# Computed formation energies across crystals of space group Pmn2_1

For 12 crystals of space group Pmn2_1, we calculated formation energies with LDA, using SIESTA 5.4.2. The results are given in the following table. Note on the table: the mean atomic mass follows from the formula and is not an output of the calculations.

| crystal | mean atomic mass (u) | formation energy (eV/atom) |
|---|---|---|
| WSnO5 | 54.6 | -2.1388 |
| NbHN | 36.0 | -0.9414 |
| ZrTiSi2 | 48.8 | -0.9394 |
| ZrHfAs4 | 94.9 | -0.8853 |
| ZrPtSi2 | 85.6 | -0.7955 |
| ZrWSe4 | 98.5 | -0.7822 |
| HfWSe4 | 113.0 | -0.7627 |
| In2SeS | 85.2 | -0.5955 |
| NiPdSi2 | 55.3 | -0.5517 |
| Sn2SeS3 | 68.8 | -0.5123 |
| PtIrGe2 | 133.1 | -0.3970 |
| NbWTe4 | 131.2 | -0.2377 |

There is a general tendency for the mean atomic mass to be higher in crystals whose formation energy is higher. An exception is found in NiPdSi2 and ZrHfAs4. The formation energy is -0.5517 eV/atom for NiPdSi2 and -0.8853 eV/atom for ZrHfAs4, so NiPdSi2 has the higher formation energy, while its mean atomic mass, 55.3 u, is lower than that of ZrHfAs4, 94.9 u. The highest formation energy in the table belongs to NbWTe4, at -0.2377 eV/atom, and the lowest to WSnO5, at -2.1388 eV/atom.